### Mean nearest-neighbour distance, band gap and formation energy of crystals of space group P-43m

Using Quantum ESPRESSO 7.5 with WC, the mean nearest-neighbour distance, band gap and formation energy were calculated for 7 crystals of space group P-43m. The table below shows what came out. The mean atomic mass is not a result of the calculations. It follows directly from the chemical formula.

| crystal | mean nearest-neighbour distance (Å) | band gap (eV) | mean atomic mass (u) | formation energy (eV/atom) |
|---|---|---|---|---|
| Na2Mg3Te4 | 2.8840 | 2.05 | 69.92 | −0.7925 |
| NaLiZn3Te4 | 2.6771 | 1.25 | 81.83 | −0.4747 |
| Na2Zn3Te4 | 2.7685 | 0.91 | 83.61 | −0.3886 |
| SiGe4Sn3 | 2.5146 | 0.00 | 84.34 | 0.0536 |
| Na2Cd3Te4 | 2.8959 | 0.88 | 99.29 | −0.4911 |
| Ta3SiGe4 | 2.4453 | 0.00 | 107.68 | 0.8883 |
| ZnHg3Te4 | 2.7174 | 0.00 | 147.19 | −0.1728 |

In this table, a larger mean nearest-neighbour distance mostly comes with a lower formation energy. We should read this as a tendency, since not every pair of crystals follows it. We can see an exception when we compare Na2Zn3Te4 with NaLiZn3Te4. Na2Zn3Te4 has the larger mean nearest-neighbour distance (2.7685 Å against 2.6771 Å), and yet its formation energy of −0.3886 eV/atom is higher than the −0.4747 eV/atom of NaLiZn3Te4. The mean nearest-neighbour distance spans a range from 2.4453 Å for Ta3SiGe4 up to 2.8959 Å for Na2Cd3Te4. These are the smallest and largest values in the table.